### Computed substitution energy and distance to the site's neighbours for nickel-doped crystals that contain silicon

This table brings together 10 nickel-doped crystals that contain silicon and their substitution energy and distance to the site's neighbours. The numbers come from PET-OMat-S calculations run in UPET.

| crystal | crystal structure | defect | substitution energy (eV) | mean distance to neighbours (Å) |
|---|---|---|---|---|
| Ca5Si3 | I4/mcm | Ni-doped, cell of 32 atoms | 1.8 | 3.2166 |
| Ta2Si | I4/mcm | Ni-doped, cell of 24 atoms | 0.8 | 2.5995 |
| Pt3IrSi4 | Pm | Ni-doped, cell of 32 atoms | 0.7 | 2.6061 |
| Zr2Hf2Si4Se3S | I4mm | Ni-doped, cell of 48 atoms | 0.6 | 2.6452 |
| LaRuSi | P4/nmm | Ni-doped, cell of 24 atoms | 0.5 | 2.4304 |
| Pd2Si | P-62m | Ni-doped, cell of 27 atoms | 0.3 | 2.3538 |
| Co2PdPtSi4 | Pm | Ni-doped, cell of 32 atoms | 0.2 | 2.5431 |
| ScCo2Si2 | I4/mmm | Ni-doped, cell of 25 atoms | 0.1 | 2.2756 |
| CoSi2 | fluorite | Ni-doped, cell of 24 atoms | 0.0 | 2.3461 |
| LaCoCuSi2 | I-4m2 | Ni-doped, cell of 25 atoms | -0.5 | 2.4011 |

The distance to the site's neighbours ranges from 2.2756 Å for Ni-doped ScCo2Si2 up to 3.2166 Å for Ni-doped Ca5Si3. If you sort the crystals by distance to the site's neighbours, the substitution energy generally climbs along with it, if not at every single step. Not all crystals follow this pattern. The distance to the site's neighbours is larger for Ni-doped Zr2Hf2Si4Se3S (2.6452 Å) than for Ni-doped Ta2Si (2.5995 Å), whereas the substitution energy of Ni-doped Zr2Hf2Si4Se3S (0.6 eV) is lower than that of Ni-doped Ta2Si (0.8 eV). If we split the table, the 4 crystals that contain cobalt come to a mean distance to the site's neighbours of 2.3915 Å, against 2.6419 Å for all others. Ni-doped LaRuSi and Ni-doped LaCoCuSi2 are almost twins in distance to the site's neighbours (2.4304 Å and 2.4011 Å) but not in substitution energy, where they reach 0.5 eV and -0.5 eV. These are neutral defects. The energies listed are for atoms exchanged with the pure elements.